Band gap and effective hole mass for a set of crystals of space group P-3m1

This table collects band gap and effective hole mass for 6 crystals of space group P-3m1, each calculated with PW91 in SIESTA. The calculations start from structures already relaxed with PBE.

| crystal | band gap (eV) | hole mass (mₑ) |
|---|---|---|
| Zr2HfGe3O9 | 1.896 | 1.836 |
| LaYSc2O6 | 3.223 | 1.614 |
| Ca3Zr2HfO9 | 3.320 | 1.415 |
| Sr3Zr2HfO9 | 3.343 | 1.268 |
| Ba3Zr2HfO9 | 3.184 | 1.225 |
| V2Tl4O7 | 2.612 | 0.709 |

Zr2HfGe3O9 and V2Tl4O7 mark the two ends of the range in effective hole mass, with 1.836 mₑ and 0.709 mₑ. Effective hole mass does not follow band gap in any clear way here. Along the series Ca3Zr2HfO9 1.415 mₑ, Sr3Zr2HfO9 1.268 mₑ, Ba3Zr2HfO9 1.225 mₑ, where one element moves down its group, the effective hole mass falls at each step.